# Density of states near the Fermi level and work function of films with (001) faces

The density of states near the Fermi level and work function of 9 films with (001) faces, calculated at the WC level with GPAW, are listed in the table. The crystal structures had been relaxed beforehand with r2SCAN.

```
crystal      crystal structure    film  DOS within 0.2 eV of the Fermi level (states/eV per atom)  work function (eV)
Mo(001)                    bcc  11.0 Å                                                        1.0               3.959
ZrSi(001)                 Pnma   5.3 Å                                                        1.0               3.967
MnAl12(001)               Im-3  11.1 Å                                                        0.4               4.010
YAs(001)             rock salt  11.5 Å                                                        0.1               4.034
VC(001)              rock salt  16.5 Å                                                        0.6               4.315
AuSnSb(001)              P2_13  10.0 Å                                                        0.4               4.372
AlMoB(001)                Cmcm   7.7 Å                                                        0.5               4.432
GeC(001)             rock salt   6.5 Å                                                        0.4               4.665
TaAg(001)               P4/nmm   6.0 Å                                                        2.1               4.767
```

The densities of states near the Fermi level are not ordered in any evident manner by the work functions. The upper end of the work function range is occupied by TaAg(001) (4.767 eV) and the lower end by Mo(001) (3.959 eV).